**Computed data for crystals that contain niobium: maximum atomic spin moment and formation energy**

The table lists the calculated maximum atomic spin moment and formation energy of 8 crystals that contain niobium, obtained with PBEsol in SIESTA. Mean atomic masses are taken from the formulas, not from the calculations.

```
crystal,structure,max. spin moment of an atom (μB),mean atomic mass (u),formation energy (eV/atom)
Nb5Co11,P4mm,0.82,69.5,-0.113
NbVAs2Cl2,P2/m,1.61,60.8,-0.764
TaNb2VO8,Cmmm,1.83,45.5,-2.808
TiNb2O6,P-3m1,0.49,36.6,-2.710
Hf2TiNbO8,Pmmm,0.27,52.1,-3.245
HfNb2VO8,Pmmm,1.80,45.3,-2.868
Ta2NbMnO8,Imm2,4.21,53.1,-2.731
NbV2Zn,Ama2,0.00,65.0,-0.007
```

Where the mean atomic mass is higher, the formation energy is mostly higher as well. Against this tendency, Hf2TiNbO8 has a higher mean atomic mass than TiNb2O6 (52.1 u and 36.6 u) and still a lower formation energy (-3.245 eV/atom and -2.710 eV/atom). The mean formation energy is -2.872 eV/atom for the 5 crystals that contain oxygen and -0.295 eV/atom for the others.

Whether every crystal listed can be synthesized is not established by these calculations. Some are known only on paper.